Band gap on the k-point mesh and net spin moment per atom across crystals of space group Cm

Here are 11 crystals of space group Cm with their band gap on the k-point mesh and net spin moment per atom. The values come from r2SCAN calculations run in VASP 6.6.1. Structures: relaxed earlier with PBE+U, then used as they were. A gap below 0.1 eV counts as zero. No calculation is behind the mean atomic mass. It is read off the formula.

```json
[
  {"crystal": "Na7Ni5AgO10", "mean atomic mass (u)": 31.40, "gap on the k-point mesh (eV)": 0.00, "net moment per atom (μB)": 0.17},
  {"crystal": "Li5VO4F", "mean atomic mass (u)": 15.33, "gap on the k-point mesh (eV)": 0.86, "net moment per atom (μB)": 0.00},
  {"crystal": "RbVAlO4", "mean atomic mass (u)": 32.48, "gap on the k-point mesh (eV)": 0.69, "net moment per atom (μB)": 0.00},
  {"crystal": "Cs5RbFe2O5", "mean atomic mass (u)": 72.44, "gap on the k-point mesh (eV)": 1.66, "net moment per atom (μB)": 0.00},
  {"crystal": "Li8Co2Cu3O10", "mean atomic mass (u)": 22.78, "gap on the k-point mesh (eV)": 1.01, "net moment per atom (μB)": 0.04},
  {"crystal": "Ba2Tl2CoO6", "mean atomic mass (u)": 76.21, "gap on the k-point mesh (eV)": 0.00, "net moment per atom (μB)": 0.25},
  {"crystal": "Li4Co3Sn5O16", "mean atomic mass (u)": 37.65, "gap on the k-point mesh (eV)": 0.00, "net moment per atom (μB)": 0.11},
  {"crystal": "Fe7SbO12", "mean atomic mass (u)": 35.23, "gap on the k-point mesh (eV)": 0.63, "net moment per atom (μB)": 0.25},
  {"crystal": "CdCo7O8", "mean atomic mass (u)": 40.81, "gap on the k-point mesh (eV)": 0.00, "net moment per atom (μB)": 0.19},
  {"crystal": "CaV4Mn3O12", "mean atomic mass (u)": 30.03, "gap on the k-point mesh (eV)": 0.00, "net moment per atom (μB)": 0.95},
  {"crystal": "RbNiSn3O8", "mean atomic mass (u)": 48.33, "gap on the k-point mesh (eV)": 0.18, "net moment per atom (μB)": 0.08}
]
```

As a rule, though with exceptions, the net spin moment per atom is smaller where the band gap on the k-point mesh is larger. Fe7SbO12 and Li4Co3Sn5O16 go against this. Fe7SbO12 has the larger band gap on the k-point mesh of the two (0.63 eV against 0.00 eV), yet its net spin moment per atom is larger: 0.25 μB against 0.11 μB. Li8Co2Cu3O10 and RbVAlO4 are another exception: Li8Co2Cu3O10 has the larger band gap on the k-point mesh (1.01 eV against 0.69 eV), yet its net spin moment per atom is larger (0.04 μB against 0.00 μB).